## Computed formation energies of selected crystals that contain nickel

The table below gives the formation energies of 11 crystals that contain nickel, which I calculated with PBE in VASP. Note on the table: the mean atomic mass is taken from the formula and is not a calculated quantity.

| crystal | structure | mean atomic mass (u) | formation energy (eV/atom) |
|---|---|---|---|
| ScNi6Bi2 | P3m1 | 90.56 | -0.09 |
| MnFeNiB | I-4 | 45.07 | -0.20 |
| V5Ga18Ni3 | Cm | 64.84 | -0.11 |
| TaNi3 | Pmmn | 89.26 | -0.36 |
| YAl4Ga4Ni4 | I4/mmm | 54.65 | -0.51 |
| Co3Ni20P6 | Fm-3m | 52.98 | -0.27 |
| FeCoNiPt | P4mm | 92.14 | -0.05 |
| Y3Ni7C2 | P6_3/mmc | 58.47 | -0.26 |
| Al3Ni | Cu3Au type | 34.91 | -0.22 |
| Y4NiSn8 | Pmm2 | 104.92 | -0.58 |
| Ni3OsB4 | Pm | 51.19 | -0.21 |

I find the largest value of formation energy for FeCoNiPt, -0.05 eV/atom, and the smallest for Y4NiSn8, -0.58 eV/atom. There is no evident tendency linking formation energy and mean atomic mass among these entries. The 3 crystals that contain yttrium have a mean formation energy of -0.45 eV/atom, against -0.19 eV/atom for the others.